### Crystals that contain tungsten: calculated volume per atom, elastic constant C12 and minimum direct gap

I ran rVV10 calculations in the unnamed plane-wave code for 17 crystals that contain tungsten, and the table gives the volume per atom, elastic constant C12 and minimum direct gap that came out of them.

| crystal | structure | volume per atom (Å³) | C12 (GPa) | minimum direct gap (eV) |
|---|---|---|---|---|
| WO2 | R3m | 11.70 | 168 | 1.4 |
| W3MoO8 | P-6m2 | 11.71 | 168 | 1.1 |
| WO2 | P6_3/mmc | 11.75 | 168 | 1.5 |
| WMoS4 | P-6m2 | 18.57 | 54 | 1.4 |
| W3MoS8 | P-6m2 | 18.59 | 54 | 1.4 |
| WS2 | P6_3/mmc | 18.60 | 53 | 1.7 |
| W3MoSe2S6 | P3m1 | 19.25 | 49 | 0.9 |
| WMoSe4 | P-3m1 | 21.35 | 40 | 1.2 |
| WMo3Se8 | P-6m2 | 21.35 | 40 | 1.2 |
| W3MoSe8 | P-6m2 | 21.36 | 39 | 1.1 |
| WSe2 | P6_3/mmc | 21.38 | 38 | 1.4 |
| WTeSe | P-3m1 | 23.93 | 30 | 1.2 |
| W4Te7Se | P3m1 | 25.92 | 27 | 0.6 |
| WMoTe4 | P-3m1 | 26.60 | 29 | 0.8 |
| WTe2 | P6_3/mmc | 26.63 | 26 | 0.9 |
| WTe2 | R3m | 26.76 | 27 | 1.0 |
| Ag2WSe4 | I-42m | 27.41 | 13 | 1.3 |

The series WO2 (P6_3/mmc) 168 GPa, WS2 53 GPa, WSe2 38 GPa, WTe2 (P6_3/mmc) 26 GPa differs in a single element, taken from successive rows of one group, and the elastic constant C12 shrinks from each member to the next. On the whole, the elastic constant C12 is lower where the volume per atom is larger, though not in every case.

The tendency does not hold for WMoTe4 and W4Te7Se. The volume per atom of WMoTe4 is 26.60 Å³ and that of W4Te7Se is 25.92 Å³, but the elastic constant C12 of WMoTe4, 29 GPa, is higher than the 27 GPa of W4Te7Se. Averaged over the 3 crystals that contain oxygen, the elastic constant C12 is 168 GPa, compared with 37 GPa for the remaining crystals.